## Calculated elastic constant C12, volume per atom and elastic constant C44 for crystals that contain oxygen

For 10 crystals that contain oxygen, elastic constant C12, volume per atom and elastic constant C44 were calculated with PBEsol, using VASP. The table gives the results.

| crystal | C12 (GPa) | volume per atom (Å³) | C44 (GPa) |
|---|---|---|---|
| Cs2MgS2O6 (R-3m) | 37.5 | 16.59 | 20 |
| Rb2NbBiO6 (Fm-3m) | 55.5 | 13.95 | 85 |
| ScAgO2 (P6_3/mmc) | 69.3 | 13.58 | 13 |
| K2NbSbO6 (Fm-3m) | 70.9 | 12.60 | 98 |
| BaTi2PbO6 (Fm-3m) | 119.4 | 12.36 | 115 |
| MgCdSn2O6 (R3) | 133.3 | 12.13 | 49 |
| AlGaAu2O4 (R-3m) | 101.5 | 11.52 | 31 |
| Lu2ScAlO6 (R3) | 155.2 | 11.48 | 85 |
| CaZn3O4 (R-3m) | 132.5 | 10.60 | 56 |
| TiSi2SnO8 (I-4m2) | 82.2 | 10.19 | 89 |

16.59 Å³ for Cs2MgS2O6 is the largest volume per atom listed. The smallest is 10.19 Å³, for TiSi2SnO8. Crystals with a higher elastic constant C12 mostly have a smaller volume per atom. Against the trend, MgCdSn2O6 has a higher elastic constant C12 than TiSi2SnO8, 133.3 GPa against 82.2 GPa, and a volume per atom that is larger, 12.13 Å³ against 10.19 Å³.